**Change in volume per atom and distance to the site's neighbours of point defects in crystals that contain nitrogen**

The table lists change in volume per atom and distance to the site's neighbours for 9 point defects in crystals that contain nitrogen, calculated with MACE-MPA-0 in MACE 0.3.16.

```
crystal    crystal structure                      defect  change in volume (%)  mean distance to neighbours (Å)
Th2BrN2Cl             P2_1/m  Te-doped, cell of 24 atoms                 8.285                           3.7650
AlIn5N6                 P3m1  Se-doped, cell of 36 atoms                 3.628                           2.6145
ZrHf7CN7                  Cm  Cl-doped, cell of 32 atoms                 2.657                           2.4639
Ta4N5                   I4/m   P-doped, cell of 36 atoms                 1.655                           2.3571
YScAlInN4                 Cm   C-doped, cell of 32 atoms                 1.969                           2.3302
AlN              zinc blende  Te-doped, cell of 54 atoms                 2.792                           2.1533
Zr2VN3                 P-3m1                      25% Ti                -3.830                           2.1511
SiGe5N8                  I-4  Ga-doped, cell of 28 atoms                -0.072                           1.9332
GaAl3N4                   Pm   C-doped, cell of 32 atoms                 0.303                           1.9329
```

The distance to the site's neighbours and the change in volume per atom largely follow each other: a larger distance to the site's neighbours usually comes with a larger change in volume per atom. Against this tendency, P-doped Ta4N5 has a larger distance to the site's neighbours than Te-doped AlN (2.3571 Å against 2.1533 Å) and still a smaller change in volume per atom (1.655 % against 2.792 %). Te-doped Th2BrN2Cl has the largest distance to the site's neighbours in the table, 3.7650 Å. The smallest distance to the site's neighbours, 1.9329 Å, belongs to C-doped GaAl3N4.